Computed density and mean nearest-neighbour distance of crystals of four elements

We calculated the density and mean nearest-neighbour distance of 18 crystals of four elements with PET-MAD-S 1.6+D3(BJ) in UPET. The table gives the values. The mean atomic mass in the table was not a result of the calculations but followed from the formula of each crystal.

```
crystal	structure	density (g/cm³)	mean atomic mass (u)	mean nearest-neighbour distance (Å)
YSc2InN4	I-4m2	5.84	43.7	2.2513
K2TaNbO6	P4mm	5.83	44.8	2.1021
Sr2MgWO6	P4/mcc	6.44	47.9	2.0560
TaVW2O11	R3m	5.91	51.7	1.7758
ZrHf2TiO8	C222	6.46	52.0	2.0066
BaSrHN	Cm	4.77	60.0	2.6194
La3AgSiS7	P6_3	4.78	64.8	2.4539
Ba2SnPbO6	Fm-3m	7.78	69.7	2.2445
W3MoS4O4	Cm	7.82	70.0	2.1365
In3AsPN	Imm2	5.75	77.4	2.3927
Zn2GePbAs4	C2	6.12	88.8	2.4659
In6TeSe2S3	Cm	5.14	89.2	2.6034
GaIn3Te2S2	P3m1	5.18	91.7	2.6382
Ga2In2TeSe3	P3m1	5.37	91.7	2.6003
Cs2Pb2Br3Cl3	Pmm2	4.42	102.6	3.0587
Sb4Se3SI4	Pm	5.56	105.3	2.7675
BiPTe2Se	R3m	6.78	114.8	2.8567
Bi3SbTe3Se3	R3m	7.30	136.8	2.9747
```

Cs2Pb2Br3Cl3 gave the largest mean nearest-neighbour distance of all the crystals listed (3.0587 Å), and TaVW2O11 gave the smallest mean nearest-neighbour distance (1.7758 Å). Across the table, the mean atomic mass was generally higher for crystals whose mean nearest-neighbour distance was larger. Against this tendency, YSc2InN4 had a larger mean nearest-neighbour distance than ZrHf2TiO8 (2.2513 Å against 2.0066 Å) but a mean atomic mass that was lower (43.7 u against 52.0 u). The tendency was also broken by BaSrHN and In3AsPN. At 2.6194 Å, the mean nearest-neighbour distance of BaSrHN was larger than the 2.3927 Å of In3AsPN, but the mean atomic mass of BaSrHN, at 60.0 u, was lower than the 77.4 u found for In3AsPN.